# Change in volume per atom and distance to the site's neighbours of point defects in crystals that contain oxygen

For 15 point defects in crystals that contain oxygen, the change in volume per atom and distance to the site's neighbours given here were calculated with PET-OMat-S+D3(BJ), using UPET 0.3.1.

```
crystal    crystal structure                      defect  change in volume (%)  mean distance to neighbours (Å)
KAgO2                   Cmcm                      25% Sr                 −2.30                            2.565
BiVO4                 I4_1/a                     6.25% S                  3.96                            2.338
ZnCdSn2O6                 R3  Al-doped, cell of 40 atoms                 −1.92                            1.964
ScZnAlO4                 R3m  Ga-doped, cell of 28 atoms                  0.27                            1.903
YNbSi2O8                 I-4  In-doped, cell of 24 atoms                  6.23                            2.051
MgZnW2O8                  P2   N-doped, cell of 24 atoms                  0.60                            1.875
Mg2ZnO3                P-6m2  Al-doped, cell of 36 atoms                 −0.12                            1.899
Mg5Zn2O7                C2/m  Al-doped, cell of 42 atoms                  0.12                            1.975
Li2Ti6O13               C2/m                     3.85% N                  0.30                            2.014
HfO2                  P2_1/c                     6.25% N                 −0.10                            2.175
K3NaS2O8               P-3m1  Sr-doped, cell of 42 atoms                 −0.76                            2.429
Mg2ZnCdO4               P4mm  Sb-doped, cell of 32 atoms                  5.30                            2.234
PbTiO3                  P4mm                      25% Ga                  2.11                            2.571
SrTiO3                I4/mcm  Nb-doped, cell of 40 atoms                  1.37                            1.999
ZrHf3O8                 Amm2  Ta-doped, cell of 24 atoms                 −1.53                            1.965
```

- At 6.23 %, the change in volume per atom of In-doped YNbSi2O8 is the largest listed here. The smallest value, −2.30 %, is that of KAgO2 with 25% Sr.
- In this table, the distance to the site's neighbours and the change in volume per atom show no clear relation to each other.
- KAgO2 with 25% Sr and PbTiO3 with 25% Ga differ little in distance to the site's neighbours (2.565 Å and 2.571 Å) but clearly in change in volume per atom (−2.30 % and 2.11 %).